**Band gap, density and volume per atom of crystals that contain oxygen**

For 14 crystals that contain oxygen, the band gap, density and volume per atom given below were obtained from PBEsol calculations performed with VASP 6.6.1.

| crystal | band gap (eV) | density (g/cm³) | volume per atom (Å³) |
|---|---|---|---|
| La3GeN3O2 (Fmm2) | 1.938 | 7.216 | 14.40 |
| SiSnPb2O6 (R-3) | 1.395 | 9.350 | 11.67 |
| Mg3Cu5O8 (Pm) | 0.000 | 4.736 | 11.36 |
| Ca2ZrSnO6 (Fm-3m) | 3.703 | 4.790 | 13.38 |
| Ti3VO6 (R3) | 0.000 | 4.788 | 10.08 |
| Mg2SiH2O5 (Imm2) | 4.323 | 2.278 | 11.57 |
| LiTiO2 (P4/mmm) | 0.000 | 4.254 | 8.47 |
| AlAgPt3O8 (R3m) | 1.044 | 9.246 | 11.72 |
| Lu4ScAl2GaO12 (R3) | 3.825 | 7.792 | 11.30 |
| KMgNiIO6 (P312) | 1.225 | 3.813 | 15.02 |
| HfV3O8 (Pm) | 0.000 | 3.882 | 16.37 |
| Li2CdGeO4 (Pmn2_1) | 2.477 | 4.672 | 11.68 |
| Sc2AlBiO6 (Cm) | 1.794 | 6.027 | 11.62 |
| SrRhSnO4 (I4mm) | 0.000 | 6.756 | 13.11 |

The volume per atom is largest for HfV3O8 (16.37 Å³) and smallest for LiTiO2 (8.47 Å³). Within this set, the band gap does not vary in any consistent way with the volume per atom. Although Mg3Cu5O8 and Lu4ScAl2GaO12 have nearly the same volume per atom (11.36 Å³ and 11.30 Å³), their band gap differs markedly (0.000 eV and 3.825 eV).